Calculated values (rSCAN, GPAW) of the minimum direct gap and electron affinity are tabulated for 9 films with (110) faces. The calculations used structures previously relaxed with r2SCAN.

```json
[
  {"crystal": "AgGaS2(110)", "crystal structure": "I-42d", "film": "12.0 Å", "minimum direct gap (eV)": 2.05, "electron affinity (eV)": 4.26},
  {"crystal": "Al3As2P(110)", "crystal structure": "–", "film": "12 Å, P at the surface", "minimum direct gap (eV)": 1.91, "electron affinity (eV)": 4.33},
  {"crystal": "AlAs(110)", "crystal structure": "zinc blende", "film": "12.2 Å", "minimum direct gap (eV)": 1.94, "electron affinity (eV)": 4.30},
  {"crystal": "NaLiSiH6(110)", "crystal structure": "F-43m", "film": "7.5 Å", "minimum direct gap (eV)": 2.12, "electron affinity (eV)": 2.74},
  {"crystal": "Al3SbAs2(110)", "crystal structure": "–", "film": "12 Å, Sb at the surface", "minimum direct gap (eV)": 1.23, "electron affinity (eV)": 4.28},
  {"crystal": "SnC(110)", "crystal structure": "zinc blende", "film": "8.9 Å, H-capped", "minimum direct gap (eV)": 2.07, "electron affinity (eV)": 2.63},
  {"crystal": "GaP(110)", "crystal structure": "zinc blende", "film": "13.6 Å", "minimum direct gap (eV)": 1.98, "electron affinity (eV)": 4.38},
  {"crystal": "HgSe(110)", "crystal structure": "zinc blende", "film": "6.5 Å", "minimum direct gap (eV)": 0.95, "electron affinity (eV)": 4.62},
  {"crystal": "Al3As2N(110)", "crystal structure": "–", "film": "12 Å, N at the surface", "minimum direct gap (eV)": 0.22, "electron affinity (eV)": 4.56}
]
```

The largest electron affinity in the table is found for HgSe(110) (4.62 eV), the smallest for SnC(110) (2.63 eV). The minimum direct gap and the electron affinity tend to move in opposite directions. Against the tendency, the electron affinity of GaP(110) is larger than that of Al3SbAs2(110) (4.38 eV against 4.28 eV), although GaP(110) has the larger minimum direct gap (1.98 eV against 1.23 eV). For AgGaS2(110) and SnC(110), the minimum direct gaps nearly coincide at 2.05 eV and 2.07 eV, whereas the electron affinity is 4.26 eV for AgGaS2(110) and 2.63 eV for SnC(110).